### Table: Debye temperature and shear modulus of crystals that contain carbon

Here you find 11 crystals that contain carbon, each with its Debye temperature and shear modulus. These numbers come from LDA calculations run in CP2K 2026.2.

```
crystal    structure  elastic Debye temperature (K)  shear modulus (GPa)
Ti4C3N         Pm-3m                         1006.0               221.63
TiVCN         P4/mmm                          985.7               223.98
Ti2CN         P4/mmm                         1007.0               224.92
Si6SnC           R3m                          540.0                63.22
TiSiC2         P-4m2                          614.5                62.12
GeSn5C6         P31m                          545.1               115.14
GeC3           P-4m2                         1112.4               258.30
Ge5SnC6         P31m                          708.5               156.39
GeC      zinc blende                          762.0               168.81
TiC      zinc blende                          431.6                35.01
ZnCo3C         Pm-3m                          601.6               129.54
```

GeC3 has the highest Debye temperature of all entries (1112.4 K), while TiC has the lowest (431.6 K). In most cases, the crystal with the higher Debye temperature also has the higher shear modulus.

TiSiC2 and GeSn5C6 go against this tendency. With a Debye temperature of 614.5 K, TiSiC2 is above GeSn5C6 (545.1 K), while the shear modulus of TiSiC2, 62.12 GPa, is lower than that of GeSn5C6, 115.14 GPa. The mean Debye temperature is 999.6 K for the 3 crystals that contain nitrogen and 664.5 K for all others.